## Calculated surface energy, mean nearest-neighbour distance, density of states near the Fermi level and work function of films with (10-10) faces

For 9 films with (10-10) faces, we calculated the surface energy, mean nearest-neighbour distance, density of states near the Fermi level and work function with r2SCAN, using the unnamed plane-wave code. The results are collected in the table below.

| crystal | crystal structure | film | surface energy (J/m²) | mean nearest-neighbour distance (Å) | DOS within 0.2 eV of the Fermi level (states/eV per atom) | work function (eV) |
|---|---|---|---|---|---|---|
| BaMo3Se3(10-10) | P6_3/m | 7.7 Å | 0.389 | 2.722 | 0.309 | 2.5 |
| MnInCu4(10-10) | P6_3mc | 12.7 Å | 1.426 | 2.535 | 0.370 | 4.4 |
| ZrTi2N3(10-10) | P-3m1 | 5.3 Å | 2.753 | 1.947 | 0.377 | 4.1 |
| ThAlRh(10-10) | P-62m | 18.4 Å | 1.540 | 2.752 | 0.641 | 2.8 |
| YTaC2(10-10) | R-3m | 3.8 Å | 2.865 | 1.965 | 0.669 | 3.4 |
| CoPdO2(10-10) | R-3m | 4.1 Å | 2.155 | 1.848 | 0.838 | 5.8 |
| HfGaNi(10-10) | P-62m | 5.9 Å | 2.421 | 2.522 | 0.912 | 4.1 |
| NiCu(10-10) | R-3m | 6.4 Å | 2.275 | 2.410 | 1.184 | 4.8 |
| Y(10-10) | hcp | 9.3 Å | 1.042 | 3.481 | 1.805 | 3.4 |

A larger mean nearest-neighbour distance is mostly accompanied by a lower surface energy in this set, though not in every case. An example that departs from the trend is YTaC2(10-10). Its mean nearest-neighbour distance of 1.965 Å lies above the 1.848 Å of CoPdO2(10-10), yet its surface energy is higher: 2.865 J/m² against 2.155 J/m². Among these crystals, Y(10-10) has the largest mean nearest-neighbour distance, 3.481 Å, and CoPdO2(10-10) the smallest, 1.848 Å.